### Computed values of density and minimum optical phonon frequency for crystals of three elements

This table contains 19 crystals of three elements together with their density and minimum optical phonon frequency. None of the values were taken from elsewhere, since I calculated all of them with EAM in LAMMPS.

```
crystal    structure  density (g/cm³)  min. optical phonon at Γ (cm⁻¹)
TiCu2Mo       Pmn2_1            7.719                            −76.8
Ti3TaW4         Cmmm           13.127                             26.4
ZrCu2Pd       P4/mmm            9.040                             44.0
Co2Ni3Cu2        R3m            8.896                             56.2
Co2Ni2Pt        R-3m           12.089                             57.9
Co2NiPd2         R3m           10.091                             63.1
Al2Cu5Pt        R-3m            9.123                             68.3
Co2NiCu2         R3m            8.868                             72.5
Co4NiPt2        C2/m           13.448                             78.1
Fe2CoPt         Cmmm           12.737                             82.2
FePd3Pt4       P-4m2           16.711                             87.7
Fe2Ni3Pt3       P4mm           14.847                             93.3
Fe2Ni5Pt        Cmmm           11.060                            103.6
Ni6PdPt       P4/mmm           11.584                            105.5
Co3Ni3Cu2       Pmm2            8.895                            119.5
TiTaMo6       P4/mmm           10.412                            128.8
Al2CoPt      Heusler            9.319                            129.0
Co3Ni3Pd          R3            9.337                            137.0
CoCuAg2      Heusler            9.685                            145.0
```

I found the highest density for FePd3Pt4, at 16.711 g/cm³, while the lowest belongs to TiCu2Mo, at 7.719 g/cm³. As far as this table shows, the density does not follow the minimum optical phonon frequency in any obvious way. If I only take the 4 crystals that contain iron, the mean density is 13.839 g/cm³. The other crystals give a mean of 10.109 g/cm³. Where the table gives a negative phonon frequency, the frequency is really imaginary. I take this to mean that the structure is not stable in this form.